For this table we calculated the effective electron mass, band gap and effective hole mass of 9 crystals that contain bismuth, using PBEsol as implemented in ABINIT 10.8.3.

\begin{tabular}{lrrr}
\hline
crystal & electron mass (mₑ) & band gap (eV) & hole mass (mₑ) \\
\hline
Ba2BiSbCl2O4 (Amm2) & 0.8 & 2.954 & 3.167 \\
Sc2AlBiO6 (R3) & 0.9 & 2.534 & 2.623 \\
Y3BiSeSO4 (Amm2) & 1.0 & 1.964 & 1.327 \\
ZnPbBi2O6 (R3) & 2.6 & 1.727 & 2.650 \\
GaIn2BiO6 (R3) & 0.5 & 1.660 & 1.948 \\
Ca3BiCl3 (Pm-3m) & 0.4 & 1.653 & 0.313 \\
NbBiO4 (Cmmm) & 0.5 & 1.376 & 0.363 \\
BaMg2BiAs (C2/m) & 0.3 & 0.630 & 0.161 \\
Ba2Mg4Bi3As (Cm) & 0.1 & 0.477 & 0.130 \\
\hline
\end{tabular}

The largest effective hole mass in this set belongs to Ba2BiSbCl2O4 (3.167 mₑ). The smallest belongs to Ba2Mg4Bi3As (0.130 mₑ). On the whole, band gap and effective hole mass rise together here: a larger band gap usually comes with a larger effective hole mass. The trend does not hold for Sc2AlBiO6 and ZnPbBi2O6. Sc2AlBiO6 has a larger band gap than ZnPbBi2O6 (2.534 eV and 1.727 eV). Its effective hole mass of 2.623 mₑ is still smaller than the 2.650 mₑ of ZnPbBi2O6. The mean effective hole mass is 2.013 mₑ for the 6 crystals that contain oxygen and 0.201 mₑ for all the others. With a band gap of 1.660 eV for GaIn2BiO6 and 1.653 eV for Ca3BiCl3, the two are almost equal in band gap. Their effective hole mass values, 1.948 mₑ and 0.313 mₑ, are not.